## Calculated density and lattice parameter a for crystals of space group I-4m2

Below, the density and lattice parameter a are listed for 6 crystals of space group I-4m2. These values were obtained from calculations with optB88-vdW in Quantum ESPRESSO.

| crystal | density (g/cm³) | a (Å) |
|---|---|---|
| In2AgAsSe2 | 5.5 | 4.3180 |
| Al3As2P | 3.2 | 3.9959 |
| Sc2AgAsSe2 | 4.3 | 4.3319 |
| AlIn2As3 | 4.9 | 4.2525 |
| In3As2P | 5.1 | 4.3170 |
| AlIn2P3 | 4.0 | 4.0941 |

The largest lattice parameter a in the table is found for Sc2AgAsSe2 (4.3319 Å), and the smallest for Al3As2P (3.9959 Å). Where the density is higher, the lattice parameter a is mostly larger too. Against this tendency, In3As2P has a higher density than Sc2AgAsSe2 (5.1 g/cm³ against 4.3 g/cm³) and still a smaller lattice parameter a (4.3170 Å against 4.3319 Å).